For 11 crystals that contain oxygen we calculated the band gaps with MS2, using VASP, and the results are collected in the table below. All structures were relaxed with PBEsol before these calculations. The mean atomic mass listed in the table is taken from the formula rather than from the calculations.

| crystal | structure | mean atomic mass (u) | band gap (eV) |
|---|---|---|---|
| ZnCO3 | R-3c | 25.1 | 4.09 |
| GeO2 | P3_121 | 34.9 | 3.77 |
| Li2NbSbO6 | R3 | 32.5 | 3.11 |
| ZrTi3O8 | I-42m | 30.2 | 2.94 |
| ZrTi3O8 | P1 | 30.2 | 2.90 |
| MoPb2O5 | C2/m | 73.8 | 2.72 |
| PbSb2O6 | P-31m | 60.7 | 2.11 |
| La2AlFeO6 | I4/m | 45.7 | 0.00 |
| KBa2Ta3O9 | P-3m1 | 66.7 | 0.00 |
| Ca2CuCl2O2 | I4/mmm | 35.2 | 0.00 |
| Sr2TiNbO6 | P4/mmm | 41.2 | 0.00 |

There is a general tendency for the mean atomic mass to be lower where the band gap is larger. MoPb2O5 and Ca2CuCl2O2 run against this tendency. Although the band gap of MoPb2O5 is larger, 2.72 eV as against 0.00 eV, its mean atomic mass (73.8 u) is higher than that of Ca2CuCl2O2 (35.2 u).